The table lists density of states near the Fermi level and work function for 9 films that contain thorium. All values are calculated with PBEsol in the unnamed plane-wave code.

| crystal | crystal structure | film | DOS within 0.2 eV of the Fermi level (states/eV per atom) | work function (eV) |
|---|---|---|---|---|
| ThCo2Sn2(100) | P4/nmm | 4.4 Å | 0.930 | 3.917 |
| ThAg2(10-11) | P6/mmm | 10.3 Å | 0.835 | 3.604 |
| Th2Cd3Hg3(0001) | – | 10 Å, Hg at the surface | 0.671 | 3.584 |
| Th4CuAg(101) | – | 9 Å, Ag at the surface | 1.344 | 3.474 |
| Th2SiGe(010) | – | 12 Å, Th at the surface | 0.908 | 3.448 |
| ThRh2(10-10) | P6_3/mmc | 12.1 Å | 0.617 | 3.427 |
| ThPb(11-20) | R-3m | 5.2 Å | 1.216 | 3.342 |
| ThWB4(010) | Cmmm | 9.6 Å | 0.425 | 3.177 |
| ThNi(100) | Pnma | 13.9 Å | 0.957 | 2.798 |

In this table, work function does not follow density of states near the Fermi level in any clear way. Of all entries, ThCo2Sn2(100) has the largest work function and ThNi(100) the smallest work function, with 3.917 eV and 2.798 eV.